**Calculated change in volume per atom and gap between filled and empty levels for point defects in crystals that contain silicon**

What follows is a table of 10 point defects in crystals that contain silicon. The change in volume per atom and gap between filled and empty levels in it were calculated at the r2SCANh level with the unnamed plane-wave code.

```
crystal     crystal structure                      defect  change in volume (%)  gap between filled and empty levels (eV)
BaSi2                    Pnma  Fe-doped, cell of 48 atoms                   0.0                                       0.9
Sr3SiO                   Pnma   S-doped, cell of 40 atoms                   4.2                                       1.2
ZnAg2SiO4                  Pc  Au-doped, cell of 32 atoms                   1.6                                       0.9
Si2N2O                 Cmc2_1  Mo-doped, cell of 60 atoms                   1.5                                       2.9
WSi2                   P6_222  Ge-doped, cell of 27 atoms                   0.7                                       0.5
MgSiN2                 Pna2_1                    12.5% Sb                   3.7                                       1.3
SiO2                    I-42d                    12.5% Fe                   0.5                                       1.9
SiC               zinc blende   O-doped, cell of 54 atoms                  -0.2                                       0.6
Si3N4                  P6_3/m                    16.7% Nb                   8.2                                       0.0
ZnCu2SiSe4             Pmn2_1                    12.5% Cd                   0.8                                       1.6
```

In this table I can't see any clear relation between change in volume per atom and gap between filled and empty levels. The largest gap between filled and empty levels in the table belongs to Mo-doped Si2N2O (2.9 eV). The smallest belongs to Si3N4 with 16.7% Nb (0.0 eV).